Computed formation energy and band gap for crystals that contain magnesium

For 14 crystals that contain magnesium, the formation energy and band gap were calculated with PBE using ABINIT and are given below. The mean atomic mass is not a calculated result but follows from the chemical formula.

| crystal | structure | mean atomic mass (u) | formation energy (eV/atom) | band gap (eV) |
|---|---|---|---|---|
| MgZr4GeC2 | P-6m2 | 61 | -0.684 | 0.00 |
| Mg6Se5S | P3m1 | 48 | -1.282 | 2.64 |
| Mg2HfTiO6 | Fm-3m | 37 | -2.525 | 1.17 |
| Li2MgI4 | P-42m | 78 | -1.265 | 3.64 |
| Mg3SbAs | C2/m | 54 | -0.474 | 0.41 |
| MgSnPb4Se2S4 | Pm | 105 | -0.638 | 0.19 |
| YMgCdAu | F-43m | 106 | -0.554 | 0.00 |
| Y2MgAu2Sn | P3m1 | 119 | -0.687 | 0.00 |
| BaNa2MgN2O8 | P-3 | 26 | -1.175 | 4.42 |
| Mg3CdAg4 | Im-3m | 77 | -0.210 | 0.00 |
| Y2MgAg2Sn | P3m1 | 89 | -0.378 | 0.00 |
| MgCdGe2O4 | Pm | 43 | -1.368 | 2.01 |
| MgZn3S4 | Amm2 | 44 | -0.959 | 2.17 |
| MgTe | wurtzite | 76 | -0.882 | 2.38 |

A mean band gap of 0.00 eV is found for the 3 crystals that contain yttrium, against 1.73 eV for all others. Crystals with a higher formation energy tend to have a smaller band gap. The trend does not hold for Mg3SbAs and Y2MgAu2Sn. Although the formation energy of Mg3SbAs is higher (-0.474 eV/atom versus -0.687 eV/atom), its band gap, 0.41 eV, is larger than that of Y2MgAu2Sn, 0.00 eV.